Debye temperature, elastic constant C13 and longitudinal speed of sound in crystals that contain phosphorus

Here are 9 crystals that contain phosphorus, each with its Debye temperature, elastic constant C13 and longitudinal speed of sound as calculated by GFN1-xTB. The calculations were run in tblite 0.8.0.

```json
[
  {"crystal": "Ga4SbAs2P", "structure": "I-42m", "elastic Debye temperature (K)": 279.29, "C13 (GPa)": 46.40, "longitudinal speed of sound (km/s)": 4.5},
  {"crystal": "B5P4N", "structure": "R3m", "elastic Debye temperature (K)": 985.73, "C13 (GPa)": 77.21, "longitudinal speed of sound (km/s)": 11.0},
  {"crystal": "AlGaIn4P6", "structure": "P3m1", "elastic Debye temperature (K)": 299.74, "C13 (GPa)": 42.82, "longitudinal speed of sound (km/s)": 5.1},
  {"crystal": "GaInP2", "structure": "P3m1", "elastic Debye temperature (K)": 319.16, "C13 (GPa)": 40.97, "longitudinal speed of sound (km/s)": 5.2},
  {"crystal": "AlGa4As4P", "structure": "R3m", "elastic Debye temperature (K)": 303.07, "C13 (GPa)": 32.41, "longitudinal speed of sound (km/s)": 4.7},
  {"crystal": "Al5GaP6", "structure": "P31m", "elastic Debye temperature (K)": 458.38, "C13 (GPa)": 31.07, "longitudinal speed of sound (km/s)": 6.8},
  {"crystal": "In7As3P4", "structure": "R3m", "elastic Debye temperature (K)": 221.84, "C13 (GPa)": 42.77, "longitudinal speed of sound (km/s)": 4.2},
  {"crystal": "Ga3As2P", "structure": "I-4m2", "elastic Debye temperature (K)": 304.84, "C13 (GPa)": 45.30, "longitudinal speed of sound (km/s)": 4.7},
  {"crystal": "Al5As2P3", "structure": "I-4m2", "elastic Debye temperature (K)": 409.76, "C13 (GPa)": 53.84, "longitudinal speed of sound (km/s)": 6.3}
]
```

The highest Debye temperature belongs to B5P4N (985.73 K), while In7As3P4 has the lowest (221.84 K). There is a general tendency in the table for a higher longitudinal speed of sound to go along with a higher Debye temperature. Compare AlGaIn4P6 and Ga3As2P: the longitudinal speed of sound is higher for AlGaIn4P6 (5.1 km/s, against 4.7 km/s), while the Debye temperature is lower (299.74 K, against 304.84 K). If we separate the 5 crystals that contain arsenic from the rest, the mean Debye temperature comes to 303.76 K for that group and 515.75 K for the others.